### Mean nearest-neighbour distance and work function for a set of films that contain cadmium

Using Quantum ESPRESSO with PBEsol, mean nearest-neighbour distance and work function were computed for 9 films that contain cadmium, and these values make up the table below.

```
crystal           crystal structure                     film  mean nearest-neighbour distance (Å)  work function (eV)
Cd2SeS(110)                  P4/mmm                   11.1 Å                                 2.69               5.166
LiCdAg2(110)                      –   9 Å, Cd at the surface                                 2.75               3.824
Li2CdAg4Pb(110)                   –   9 Å, Pb at the surface                                 2.76               3.937
Li2Cd3Au5(11-20)                  –   8 Å, Li at the surface                                 2.77               3.809
In2Cd3Au5(11-20)                  –   8 Å, In at the surface                                 2.80               4.340
ZrCdAu(110)                       –  10 Å, Cd at the surface                                 2.82               4.194
Cd3Pd(111)               Cu3Au type                    7.2 Å                                 2.85               4.423
ScCd3(0001)                P6_3/mmc                    9.6 Å                                 2.99               4.014
CdPb(0001)                        –  12 Å, Cd at the surface                                 3.34               3.804
```

No clear connection between work function and mean nearest-neighbour distance can be read from these values. Splitting the table helps. For the 3 crystals that contain lithium, the mean work function is 3.857 eV, and for the remaining ones it is 4.324 eV.